Calculated mean nearest-neighbour distance and band gap of sheets that contain cadmium

We calculated the mean nearest-neighbour distance and band gap of 13 sheets that contain cadmium. The method was PBEsol. The calculations ran in VASP.

\begin{tabular}{lrr}
\hline
crystal & mean nearest-neighbour distance (Å) & band gap (eV) \\
\hline
CdPb5O6 & 2.2478 & 2.30 \\
Mg5CdO6 & 1.9853 & 1.99 \\
CdSnP2S6 & 2.1851 & 1.82 \\
Cd2AsPO6 & 1.7809 & 1.23 \\
CdSnAs2S6 & 2.3007 & 1.11 \\
CdSnBi2S6 & 2.5534 & 0.95 \\
Cd2Sn2P2IBr & 2.7245 & 0.93 \\
CdSnSb2S6 & 2.4525 & 0.76 \\
CdCu3O4 & 1.9316 & 0.00 \\
Cd2TeSe & 2.7986 & 0.00 \\
CdO & 2.2117 & 0.00 \\
CdCuAsBr & 2.4957 & 0.00 \\
CdC12 & 1.6057 & 0.00 \\
\hline
\end{tabular}

The band gap does not tell us much about the mean nearest-neighbour distance here.